# Computed density of states near the Fermi level, longitudinal speed of sound and estimated Vickers hardness, crystals that contain indium

Listed below are 12 crystals that contain indium with their density of states near the Fermi level, longitudinal speed of sound and estimated Vickers hardness. All values were calculated with PBEsol, using VASP.

| crystal | structure | DOS within 0.2 eV of the Fermi level (states/eV per atom) | longitudinal speed of sound (km/s) | estimated Vickers hardness (GPa) |
|---|---|---|---|---|
| AlIn3Sb3As | R3m | 0.5 | 3.780 | 3.4 |
| GaIn2Sb3 | P3m1 | 0.0 | 3.656 | 3.4 |
| In2SbP | P3m1 | 0.1 | 3.922 | 3.5 |
| GaInSb2 | R3m | 0.0 | 3.713 | 3.5 |
| In4As3N | P-43m | 0.1 | 4.135 | 3.8 |
| AlIn2AsN2 | I-4m2 | 0.1 | 5.011 | 4.4 |
| In2BSb2P | I-4m2 | 0.1 | 4.276 | 4.4 |
| AlInSbP | R3m | 0.1 | 4.678 | 4.5 |
| GaIn2SbP2 | P3m1 | 0.1 | 4.512 | 4.8 |
| AlIn2AsN2 | Imm2 | 0.0 | 5.445 | 7.1 |
| Al2InAsN2 | I-4m2 | 0.2 | 6.202 | 7.3 |
| Al2InPN2 | P3m1 | 0.1 | 6.768 | 7.6 |

A higher estimated Vickers hardness tends to go with a higher longitudinal speed of sound, though not in every case. Not every pair follows the tendency. GaIn2SbP2 has a higher estimated Vickers hardness than AlIn2AsN2 (I-4m2) (4.8 GPa and 4.4 GPa), but its longitudinal speed of sound is lower (4.512 km/s and 5.011 km/s).